The table lists the mean nearest-neighbour distance and surface energy of 7 films with (0001) faces. All values were calculated with SevenNet-l3i5+D3(BJ) in SevenNet.

| crystal | crystal structure | film | mean nearest-neighbour distance (Å) | surface energy (J/m²) |
|---|---|---|---|---|
| Si3N4(0001) | P6_3/m | 5.8 Å | 1.66 | 3.00 |
| Ge3N4(0001) | P6_3/m | 7.7 Å | 1.81 | 2.28 |
| Al2O3(0001) | R-3c | 4.3 Å | 1.75 | 2.10 |
| Y2O3(0001) | R-3c | 12.4 Å | 2.19 | 1.59 |
| AlGaO3(0001) | R-3 | 8.9 Å | 1.86 | 1.29 |
| In2O3(0001) | R-3c | 7.3 Å | 2.08 | 1.23 |
| BeF2(0001) | P3_121 | 5.3 Å | 1.48 | 0.96 |

The mean nearest-neighbour distance is largest for Y2O3(0001), at 2.19 Å. It is smallest for BeF2(0001), at 1.48 Å. The surface energy and the mean nearest-neighbour distance appear unrelated in this table.